# Calculated lattice parameter c and lattice parameter b of crystals of space group Pmn2_1 that contain silicon

For 8 crystals of space group Pmn2_1 that contain silicon, the table gives the lattice parameter c and lattice parameter b as calculated with HSE06 in the unnamed plane-wave code.

```
crystal,c (Å),b (Å)
CdCu2SiS4,6.2700,6.5083
MnCu2SiS4,6.1990,6.4554
ZnCu2SiS4,6.1512,6.4816
PdPtSi2,5.9989,5.5956
NiPtSi2,5.7598,5.3747
ZrNiSi2,5.2023,5.6873
HfNiSi2,5.1539,5.6716
TiNiSi2,4.9440,5.4940
```

The largest lattice parameter c belongs to CdCu2SiS4 (6.2700 Å), the smallest lattice parameter c to TiNiSi2 (4.9440 Å). In most cases, a crystal whose lattice parameter c is larger also has a larger lattice parameter b. Compare PdPtSi2 with ZrNiSi2: the lattice parameter c is 5.9989 Å and 5.2023 Å, so PdPtSi2 has the larger lattice parameter c. The lattice parameter b of PdPtSi2 (5.5956 Å) is nevertheless smaller than that of ZrNiSi2 (5.6873 Å). The values TiNiSi2 4.9440 Å, ZrNiSi2 5.2023 Å, HfNiSi2 5.1539 Å show no steady trend in the lattice parameter c down the group. Mean lattice parameter c: 5.2650 Å for the 4 crystals that contain nickel, 6.1548 Å for the rest.